The table below holds the outward shift of the neighbours, defect formation energy and maximum shift of a host atom for 11 point defects in crystals that contain zirconium. All values are computed with MACE-MPA-0 in MACE 0.3.16.

```
crystal,crystal structure,defect,mean outward shift of neighbours (Å),defect formation energy (eV),max. shift of a host atom (Å)
ZrNbC2,R-3m,"Nb-on-Zr antisite, cell of 28 atoms",-0.040,0.747,0.04
ZrHf2NbO8,Amm2,"O vacancy (site 5 of 6), cell of 23 atoms",-0.032,6.006,0.37
Zr3Sn,Pm-3n,"Zr-on-Sn antisite, cell of 32 atoms",-0.014,0.356,0.02
Ba2ZrSnO6,I4/m,"O vacancy (site 2 of 2), cell of 29 atoms",0.023,4.543,0.36
ZrTiPt2Sn2,R3m,"Pt-on-Zr antisite, cell of 24 atoms",0.045,2.827,0.08
ZrNb2,cubic Laves,"Zr-on-Nb antisite, cell of 24 atoms",0.059,0.449,0.07
Ba4Zr3SnO12,P4/mmm,"O vacancy (site 2 of 5), cell of 39 atoms",0.086,5.305,0.23
ZrP,rock salt,"P vacancy, cell of 31 atoms",0.093,2.575,0.09
Ba2ZrHfO6,P4/mmm,"Ba vacancy, cell of 29 atoms",0.108,7.837,0.15
Zr3GeO8,I-42m,"O vacancy (3-fold site), cell of 47 atoms",0.170,3.812,0.21
Ce2ZrS6,P-3m1,"Ce vacancy, cell of 35 atoms",0.193,7.718,0.92
```

- As a rule, the maximum shift of a host atom is larger where the defect formation energy is higher, though not in every case.
- This does not hold for the Ba vacancy in Ba2ZrHfO6 and the O vacancy in Ba2ZrSnO6: the Ba vacancy in Ba2ZrHfO6 has the higher defect formation energy of the two, 7.837 eV against 4.543 eV, and still the smaller maximum shift of a host atom, 0.15 Å against 0.36 Å.
- I split the table into the 5 crystals that contain oxygen and the others. The mean defect formation energy is 5.501 eV for the first group and 2.445 eV for the second.

Defect energies in this data set refer to neutral defects, with atoms exchanged with the pure elements.